# Calculated volume per atom and band gap of crystals that contain lutetium

For 14 crystals that contain lutetium, the volume per atom and band gap have been calculated with PBE, using the unnamed plane-wave code. The results are collected in the table below.

| crystal | volume per atom (Å³) | band gap (eV) |
|---|---|---|
| LuRu2Si2 (I4/mmm) | 16.38 | 0.0 |
| LaLuAl2O6 (R32) | 10.72 | 4.8 |
| NaLuSe2 (R-3m) | 25.10 | 1.9 |
| Lu2YAlN4 (R3m) | 12.57 | 0.3 |
| Ba2LuSbO6 (Fm-3m) | 15.04 | 3.3 |
| LuPtBi (half-Heusler) | 24.84 | 0.0 |
| Lu2AlGaO6 (R3) | 11.05 | 4.1 |
| LaLu2BiO6 (P-3m1) | 16.29 | 1.3 |
| LaLuSc2Al4O12 (C2/m) | 11.55 | 3.7 |
| LuMn6Sn6 (P6/mmm) | 17.63 | 0.0 |
| RbLuSO (R3m) | 21.14 | 2.1 |
| LuAg2 (I4/mmm) | 20.70 | 0.0 |
| LuAlO3 (R-3c) | 10.18 | 5.0 |
| CsLuAg8Sb4 (C2/m) | 24.12 | 0.0 |

The table shows a tendency for the volume per atom to decrease as the band gap increases, though not without exceptions. One departure from the trend concerns NaLuSe2 and LuRu2Si2. With a band gap of 1.9 eV, NaLuSe2 lies above LuRu2Si2 at 0.0 eV, but its volume per atom, 25.10 Å³, is larger than that of LuRu2Si2, 16.38 Å³. A distinction can be drawn between the 7 crystals that contain oxygen, with a mean band gap of 3.5 eV, and the rest, with 0.3 eV.